Calculated volumes per atom for crystals of three elements

Calculations with PBE, run in CP2K 2026.2, gave the volumes per atom of 17 crystals of three elements, which are listed in the table. Unlike the other columns, the mean atomic mass did not come from the calculations. It followed directly from the formula.

\begin{tabular}{lrrr}
\hline
crystal & structure & mean atomic mass (u) & volume per atom (Å³) \\
\hline
CsSnI3 & cubic perovskite & 126.5 & 50.7 \\
TaNbSe5 & Amm2 & 95.5 & 28.9 \\
K2TaCl6 & Fm-3m & 52.4 & 28.6 \\
Zr2GeO6 & C222 & 39.0 & 22.9 \\
Zn2CdS3 & P3m1 & 56.6 & 22.1 \\
Zn7CdS8 & P3m1 & 51.7 & 21.0 \\
Sc2AlGa & Cmmm & 46.7 & 19.2 \\
SrNi2As2 & I4/mmm & 71.0 & 18.5 \\
Ge3SnO4 & Cmmm & 50.1 & 14.5 \\
NiRuSi & half-Heusler & 62.6 & 14.0 \\
Na4PtO4 & I4/m & 39.0 & 13.7 \\
NbNi6Mo & P-6m2 & 67.6 & 12.2 \\
Cr3CuC & Pm-3m & 46.3 & 11.2 \\
CoNiSi2 & P2\_1 & 43.4 & 11.1 \\
SnSiO4 & P-42\_1m & 35.1 & 10.3 \\
Mg5ZnO6 & Cmmm & 23.6 & 9.8 \\
GaBO3 & R-3c & 25.7 & 9.0 \\
\hline
\end{tabular}

- The largest volume per atom in the table was found for CsSnI3 (50.7 Å³), the smallest volume per atom for GaBO3 (9.0 Å³).
- On the whole, the volume per atom was larger where the mean atomic mass was higher, although the tendency was not strict.
- Against this tendency, NbNi6Mo had a higher mean atomic mass than Zr2GeO6 (67.6 u against 39.0 u) but a volume per atom that was smaller (12.2 Å³ against 22.9 Å³).
- SrNi2As2 and K2TaCl6 were a further exception: SrNi2As2 had the higher mean atomic mass of the two (71.0 u against 52.4 u), yet its volume per atom was smaller than that of K2TaCl6 (18.5 Å³ against 28.6 Å³).

PBE usually gives volumes slightly larger than measured, and so densities slightly too low.